Here are mean nearest-neighbour distance and formation energy for 11 crystals that contain carbon. Every value was calculated with PBE, using VASP 6.6.1.

```
crystal           mean nearest-neighbour distance (Å)  formation energy (eV/atom)
MgVOs2C4 (P4mm)                                  1.73                        0.59
MoSiC2 (R3m)                                     1.94                        0.25
TiRu3CN3 (P3m1)                                  2.01                        0.18
NbSi4SnC4 (Imm2)                                 2.03                        0.26
Li4CS6O (P31m)                                   2.05                       −0.45
V2CN (P4/mmm)                                    2.07                       −0.75
TaNb5C5 (Cm)                                     2.15                       −0.69
TaNb3C4 (R-3m)                                   2.24                       −0.63
ZrNbCN (P4mm)                                    2.25                       −1.08
Zr6CN5 (P-3m1)                                   2.30                       −1.64
Ge15C (Amm2)                                     2.37                        0.15
```

Of all entries, Ge15C shows the largest mean nearest-neighbour distance, 2.37 Å, and MgVOs2C4 the smallest, 1.73 Å. In general, a higher formation energy goes with a smaller mean nearest-neighbour distance in this table. Against the tendency, Ge15C and V2CN stand the other way round in mean nearest-neighbour distance: Ge15C has the higher formation energy (0.15 eV/atom vs. −0.75 eV/atom), but a mean nearest-neighbour distance of 2.37 Å, which is larger than 2.07 Å.